The table lists Poisson's ratio, mean nearest-neighbour distance, bulk modulus and shear modulus for 8 crystals of space group P-6m2. All values were calculated with PET-OMAD-S+D3(BJ) in UPET.

| crystal | Poisson's ratio | mean nearest-neighbour distance (Å) | bulk modulus (GPa) | shear modulus (GPa) |
|---|---|---|---|---|
| AlBAsN | 0.31 | 1.8717 | 84.54 | 37.65 |
| GaBAsN | 0.31 | 1.8911 | 80.85 | 34.90 |
| AlB5P6 | 0.25 | 1.9365 | 69.58 | 40.81 |
| Sc5AlN6 | 0.31 | 2.0856 | 175.74 | 77.64 |
| WMo3S8 | 0.24 | 2.3813 | 81.52 | 51.94 |
| NaVSeS | 0.23 | 2.4828 | 79.66 | 52.70 |
| WMoTe2S2 | 0.24 | 2.5534 | 77.56 | 48.97 |
| NaTaSeS | 0.24 | 2.5763 | 83.29 | 52.73 |

The mean nearest-neighbour distance mostly runs against the Poisson's ratio. A higher Poisson's ratio tends to mean a smaller mean nearest-neighbour distance. An example that breaks the trend is NaTaSeS, whose Poisson's ratio of 0.24 is higher than the 0.23 of NaVSeS, but whose mean nearest-neighbour distance of 2.5763 Å is larger than the 2.4828 Å of NaVSeS. NaTaSeS has the largest mean nearest-neighbour distance in the table, 2.5763 Å. AlBAsN has the smallest mean nearest-neighbour distance, 1.8717 Å.

Not every crystal here is known to be makeable. Some are only hypothetical.